In what follows, 14 films with (110) faces that contain chlorine are compared by their minimum direct gap and electron affinity, all calculated with PBE in Quantum ESPRESSO.

\begin{tabular}{lrrrr}
\hline
crystal & crystal structure & film & minimum direct gap (eV) & electron affinity (eV) \\
\hline
AgCl(110) & rock salt & 11.9 Å & 1.1 & 4.7 \\
CuCl(110) & zinc blende & 9.6 Å & 1.1 & 4.1 \\
Cs2PbCl6(110) & Fm-3m & 7.6 Å & 1.6 & 5.7 \\
Cs2PtBr4Cl2(110) & – & 8 Å, Cl at the surface & 1.8 & 4.6 \\
CsKSnCl6(110) & F-43m & 11.2 Å & 2.6 & 4.7 \\
CsTlICl(110) & P4mm & 14.1 Å & 3.0 & 2.0 \\
K6BrCl5(110) & P2/m & 3.9 Å & 3.7 & 1.8 \\
Rb2BrCl(110) & P4/mmm & 8.7 Å & 3.8 & 1.6 \\
NaCl(110) & rock salt & 14.1 Å & 4.3 & 2.0 \\
Cs2LiCl3(110) & Cmcm & 4.2 Å & 4.5 & 1.4 \\
CsRbClF(110) & P4mm & 12.6 Å & 4.6 & 1.2 \\
K2NaCl3(110) & I4/mmm & 9.3 Å & 4.8 & 1.4 \\
BaSrCl2F2(110) & Imma & 8.6 Å & 5.1 & 1.4 \\
SrCa2Cl2F4(110) & – & 10 Å, Cl at the surface & 5.5 & 3.0 \\
\hline
\end{tabular}

Crystals with a larger electron affinity mostly have a smaller minimum direct gap. Against this tendency, SrCa2Cl2F4(110) has a larger electron affinity than Rb2BrCl(110) (3.0 eV against 1.6 eV) but a larger minimum direct gap (5.5 eV against 3.8 eV). In the comparison of CsKSnCl6(110) with CuCl(110), the tendency is also broken. Here CsKSnCl6(110) shows the larger electron affinity, 4.7 eV as opposed to 4.1 eV, but a minimum direct gap of 2.6 eV that is larger than the 1.1 eV of CuCl(110). Averaged over the 3 crystals that contain fluorine, the minimum direct gap comes to 5.1 eV, while the others average 2.9 eV.